# Band gaps in a set of crystals that contain antimony

For 13 crystals that contain antimony we calculated the band gaps with r2SCAN+D4, using VASP 6.6.1, and the results are collected in the following table. All structures used here had first been relaxed with r2SCAN+D3(BJ). The mean atomic mass in the table is not a result of the calculations. It follows directly from the formula.

```
crystal,structure,mean atomic mass (u),band gap (eV)
Bi3SbTe6,Cm,151.4,0.6
Bi2Sb4Te8Se,Cm,133.7,0.5
BiSb5Te9,Cm,131.1,0.4
InSbTe3,P2/m,123.9,0.0
In3SbTe6,Pm,123.2,0.0
Bi5SbTe4S5,Cm,122.5,0.5
Bi3SbTeSe3S2,Cm,117.7,0.5
Sb4Te3Se2S,Cm,106.0,0.3
Bi5SbS9,Cm,97.0,0.9
SbBr3,R-3,90.4,2.9
GaSb3Te2SeS3,Cm,86.5,0.5
AlB7Sb8,Pmm2,67.3,0.2
SbP5,Cm,46.1,0.4
```

For these crystals, the mean atomic mass and the band gap seem to vary independently of each other. Among the crystals that contain tellurium, 9 in all, the mean band gap is 0.4 eV, while the remaining crystals average 1.1 eV. These calculations say nothing about whether every crystal here can be synthesised. Some of them are known only from calculations.